Computed values: volume per atom, maximum atomic spin moment and formation energy of crystals that contain manganese

The table covers 8 crystals that contain manganese. Its columns give the volume per atom, maximum atomic spin moment and formation energy, computed with PBE in VASP 6.6.1. Mean atomic mass comes from the chemical formula alone. No calculation was needed for it.

| crystal | structure | volume per atom (Å³) | max. spin moment of an atom (μB) | mean atomic mass (u) | formation energy (eV/atom) |
|---|---|---|---|---|---|
| Mn4ZnAl11 | P4mm | 14.15 | 2.19 | 36.37 | -0.165 |
| NdMn6Si3Ge3 | P3m1 | 14.09 | 2.77 | 59.69 | -0.321 |
| La2Mn13Fe4B2 | C2/m | 13.23 | 2.85 | 58.91 | 0.049 |
| Y11Mn4In9 | Cmmm | 24.74 | 3.15 | 92.96 | -0.314 |
| La4Mn2FeCoSn4 | I-42m | 25.30 | 3.47 | 104.59 | -0.370 |
| Mn3Al3Rh2 | P-6m2 | 15.29 | 3.48 | 56.45 | -0.330 |
| MnHgPb | P-43m | 24.54 | 3.96 | 154.24 | 0.377 |
| Mn2TeSe | P3m1 | 29.06 | 4.39 | 79.11 | -0.198 |

The maximum atomic spin moment ranges from 2.19 μB for Mn4ZnAl11 to 4.39 μB for Mn2TeSe. Compare the maximum atomic spin moment with the volume per atom. In most cases the crystal whose maximum atomic spin moment is larger also has the larger volume per atom. La2Mn13Fe4B2 and Mn4ZnAl11 break the pattern. With 2.85 μB against 2.19 μB, La2Mn13Fe4B2 has the larger maximum atomic spin moment. Its volume per atom of 13.23 Å³ is smaller than the 14.15 Å³ of Mn4ZnAl11. With 3.47 μB and 3.48 μB, La4Mn2FeCoSn4 and Mn3Al3Rh2 are nearly level in maximum atomic spin moment. In volume per atom they differ clearly: 25.30 Å³ against 15.29 Å³. Measured volumes are usually slightly smaller than those from PBE. Hence the calculated densities are slightly low.